# Crystals that contain titanium, Poisson's ratio, maximum zone-centre phonon frequency without LO shift and Young's modulus

This entry collects 12 crystals that contain titanium. For each one I list the Poisson's ratio, maximum zone-centre phonon frequency without LO shift and Young's modulus, calculated in VASP 6.6.1 at the PBEsol level.

```
crystal	structure	Poisson's ratio	max. phonon at Γ, no LO shift (cm⁻¹)	Young's modulus (GPa)
TiTaW2	Cmm2	0.35	226	203.5
TiCu3	Fm-3m	0.37	274	120.8
TiTc	CsCl type	0.33	274	224.0
Ti2TaW3	P3m1	0.34	292	213.9
TiTaAl2	Pmmm	0.29	322	182.2
TiAl3Cu	P3m1	0.29	367	127.4
Ti2PdSi2	P4/mbm	0.25	478	258.3
Hf3TiC4	Pm-3m	0.21	607	450.0
TiSiCN	P4/mmm	0.23	634	365.5
TiNb2C3	Immm	0.21	650	522.1
TiTaC2	R-3m	0.21	727	530.3
NaTi2BiO6	P4mm	0.32	790	89.0
```

Crystals with a higher Poisson's ratio mostly have a lower Young's modulus, though not in every case. TiTaW2 and NaTi2BiO6 do not fit the trend: Poisson's ratio 0.35 against 0.32, yet Young's modulus 203.5 GPa against 89.0 GPa, so the Young's modulus of TiTaW2 is higher. The same kind of break shows up for Ti2TaW3 and TiAl3Cu. With 0.34, Ti2TaW3 has a higher Poisson's ratio than TiAl3Cu with 0.29, but Ti2TaW3 ends up with the higher Young's modulus, 213.9 GPa versus 127.4 GPa.